Computed maximum zone-centre phonon frequency without LO shift and minimum optical phonon frequency of crystals that contain oxygen

For 15 crystals that contain oxygen we calculated the maximum zone-centre phonon frequency without LO shift and minimum optical phonon frequency with PET-OMat-S in UPET 0.3.1, and the results are gathered in the table below.

```
crystal                    max. phonon at Γ, no LO shift (cm⁻¹)  min. optical phonon at Γ (cm⁻¹)
LiNbO3 (cubic perovskite)                                   531                           −241.7
TiMnPb2O6 (P4/mmm)                                          623                           −157.2
NbMo3O8 (P2/m)                                              665                           −553.5
TiZnNiO4 (Imma)                                             670                            −64.1
NaLuVO4 (I4mm)                                              677                           −114.2
HgAs2O6 (P-31m)                                             690                             95.1
HfO2 (Pca2_1)                                               718                            117.1
Ba2La2CdO6 (I4/mmm)                                         720                           −144.3
KEuHfMoO6 (F-43m)                                           728                           −128.3
MgCd2MoO6 (I4/m)                                            797                           −155.9
MgZnCr2O8 (P2)                                              822                             20.8
In2Ge2O7 (C2/m)                                             953                             22.4
CaV4CuO12 (P-1)                                             972                             39.2
Si2GeSnO8 (C2)                                             1060                             74.6
Si2GeO6 (C2)                                               1094                            120.4
```

Looking at the minimum optical phonon frequency, the values span from −553.5 cm⁻¹ for NbMo3O8 to 120.4 cm⁻¹ for Si2GeO6. The minimum optical phonon frequency and the maximum zone-centre phonon frequency without LO shift broadly move together here, with a higher minimum optical phonon frequency typically paired with a higher maximum zone-centre phonon frequency without LO shift. TiZnNiO4 and MgCd2MoO6 break the pattern: TiZnNiO4 has the higher minimum optical phonon frequency of the two (−64.1 cm⁻¹ versus −155.9 cm⁻¹), and still its maximum zone-centre phonon frequency without LO shift (670 cm⁻¹) is lower than that of MgCd2MoO6 (797 cm⁻¹). The 3 crystals that contain molybdenum have a mean minimum optical phonon frequency of −279.2 cm⁻¹, while the others average −19.3 cm⁻¹.

Where the table gives a negative phonon frequency, the value is really imaginary, and this tells us that the structure as written is not stable.